Listed below are 7 crystals with the rock-salt structure together with their lattice parameter a and density of states near the Fermi level. These values were obtained from PBEsol+SOC calculations in VASP. It should be kept in mind that the mean atomic mass follows from the composition and was not calculated.

\begin{tabular}{lrrr}
\hline
crystal & a (Å) & DOS within 0.2 eV of the Fermi level (states/eV per atom) & mean atomic mass (u) \\
\hline
CdTe & 6.01 & 0.46 & 120.00 \\
LaTe & 6.39 & 0.68 & 133.25 \\
InTe & 6.16 & 0.46 & 121.21 \\
CdSe & 5.64 & 0.31 & 95.69 \\
HfC & 4.60 & 0.13 & 95.25 \\
ZnTe & 5.66 & 0.52 & 96.49 \\
GaTe & 5.81 & 0.39 & 98.66 \\
\hline
\end{tabular}

The density of states near the Fermi level ranges from 0.13 states/eV per atom for HfC to 0.68 states/eV per atom for LaTe. As a rule, though not without exceptions, the crystals with the higher mean atomic mass are also those with the higher density of states near the Fermi level. This does not hold for CdTe and ZnTe. The mean atomic mass is 120.00 u for CdTe and 96.49 u for ZnTe, whereas the density of states near the Fermi level is 0.46 states/eV per atom for CdTe and 0.52 states/eV per atom for ZnTe, so that the density of states near the Fermi level of CdTe is lower.